## Table of band gap and mean nearest-neighbour distance, single layers that contain bromine

Calculations with optB88-vdW in SIESTA gave the band gap and mean nearest-neighbour distance shown here. The set covers 6 single layers that contain bromine.

| crystal | band gap (eV) | mean nearest-neighbour distance (Å) |
|---|---|---|
| PbBr2 | 2.90 | 3.0825 |
| SbBr3 | 2.51 | 2.8699 |
| VBr3 | 0.00 | 2.5479 |
| CrCoS2Br2 | 0.00 | 2.3719 |
| HfBrN | 2.09 | 2.3388 |
| NiSBr | 0.00 | 2.3305 |

- The mean nearest-neighbour distance spans from 2.3305 Å for NiSBr to 3.0825 Å for PbBr2.
- A larger band gap usually goes with a larger mean nearest-neighbour distance in this table.
- HfBrN goes against this. Its band gap is larger than that of VBr3 (2.09 eV against 0.00 eV). Yet its mean nearest-neighbour distance is smaller (2.3388 Å against 2.5479 Å).